# Minimum optical phonon frequency, longitudinal speed of sound and Poisson's ratio for a set of crystals that contain silicon

All entries are calculated values: the minimum optical phonon frequency, longitudinal speed of sound and Poisson's ratio of 9 crystals that contain silicon, computed with PET-OMat-S using UPET.

| crystal | structure | min. optical phonon at Γ (cm⁻¹) | longitudinal speed of sound (km/s) | Poisson's ratio |
|---|---|---|---|---|
| NiIr2Si6 | I4/mmm | 91.2 | 5.33 | 0.399 |
| PdRuSi2 | P4/mmm | 48.8 | 5.42 | 0.401 |
| NiPdSi2 | Pmmn | 88.2 | 5.70 | 0.352 |
| Co3IrSi3Ge | R3 | 106.5 | 5.87 | 0.317 |
| Ni4Si3Ge | Pm | 137.3 | 6.02 | 0.330 |
| HfTa2Si6 | C222 | 92.7 | 6.08 | 0.221 |
| ZrCoSi2 | Pmn2_1 | 123.8 | 6.42 | 0.311 |
| Ti5Nb2NiSi8 | Pm | 57.7 | 6.44 | 0.330 |
| NbMoSi2Ge2 | F222 | 127.6 | 6.58 | 0.241 |

The Poisson's ratio ranges from 0.221 for HfTa2Si6 to 0.401 for PdRuSi2. A higher longitudinal speed of sound is, for most entries, accompanied by a lower Poisson's ratio. This does not apply to every pair. Ti5Nb2NiSi8 has a higher longitudinal speed of sound than HfTa2Si6 (6.44 km/s and 6.08 km/s) and nevertheless a higher Poisson's ratio (0.330 and 0.221). The mean Poisson's ratio is 0.353 for the 4 crystals that contain nickel and 0.298 for all other crystals in the table.